## Crystals that contain magnesium: band gap and volume per atom

The table covers 14 crystals that contain magnesium. Each row gives the band gap and volume per atom as calculated with LDA in GPAW 26.7.0.

| crystal | band gap (eV) | volume per atom (Å³) |
|---|---|---|
| LiMg2 (P-3m1) | 0.0 | 20.666 |
| Mg4Te2SeS (P-42m) | 1.7 | 27.581 |
| MgO (NiAs type) | 4.7 | 9.156 |
| MgMn2S4 (spinel) | 0.0 | 16.552 |
| Li2Mg (cubic Laves) | 0.0 | 18.723 |
| MgZnSe2 (P-6m2) | 0.0 | 22.326 |
| MgNi2Sb (Heusler) | 0.0 | 13.616 |
| LiMg2Ga (Heusler) | 0.0 | 17.387 |
| MgO (P4/mmm) | 1.9 | 15.378 |
| MgAgBi (half-Heusler) | 0.0 | 23.403 |
| Mg3Cd5Si4 (P-43m) | 0.0 | 20.275 |
| Mg2NbAlO6 (Fm-3m) | 1.7 | 10.507 |
| Mg3As2 (P-3m1) | 0.8 | 20.322 |
| Mg2SeS (P-4m2) | 2.7 | 23.500 |

For this set, knowing the volume per atom tells you little about the band gap. Of all entries, Mg4Te2SeS has the largest volume per atom (27.581 Å³), while the volume per atom of MgO (NiAs type) is smallest (9.156 Å³). Averaged over the 3 entries that contain oxygen, the volume per atom is 11.680 Å³. The remaining crystals average 20.396 Å³. MgAgBi and Mg2SeS have nearly the same volume per atom (23.403 Å³ and 23.500 Å³), but clearly different band gaps: 0.0 eV and 2.7 eV.

With LDA, calculated band gaps usually come out below the measured ones.